For 9 crystals with the wurtzite structure, the cohesive energies were calculated with AFQMC, using the unnamed plane-wave code, and are summarised in the table. All calculations were performed on structures relaxed with HSE06. The column of mean atomic mass is derived from the chemical formula alone.

```
crystal  mean atomic mass (u)  cohesive energy (eV/atom)
SiC                     20.05                        6.5
MgO                     20.15                        5.1
BP                      20.89                        5.3
MgS                     28.18                        4.0
ZnO                     40.69                        3.8
BAs                     42.87                        4.6
ZnS                     48.72                        3.2
SiGe                    50.36                        4.4
MgTe                    75.95                        3.1
```

The cohesive energy is highest for SiC, with 6.5 eV/atom, and lowest for MgTe, with 3.1 eV/atom. Crystals with a higher cohesive energy tend to have a lower mean atomic mass, though not without exceptions. An exception is seen for BAs and MgS: BAs has the higher cohesive energy of the two (4.6 eV/atom against 4.0 eV/atom), yet its mean atomic mass is higher (42.87 u against 28.18 u).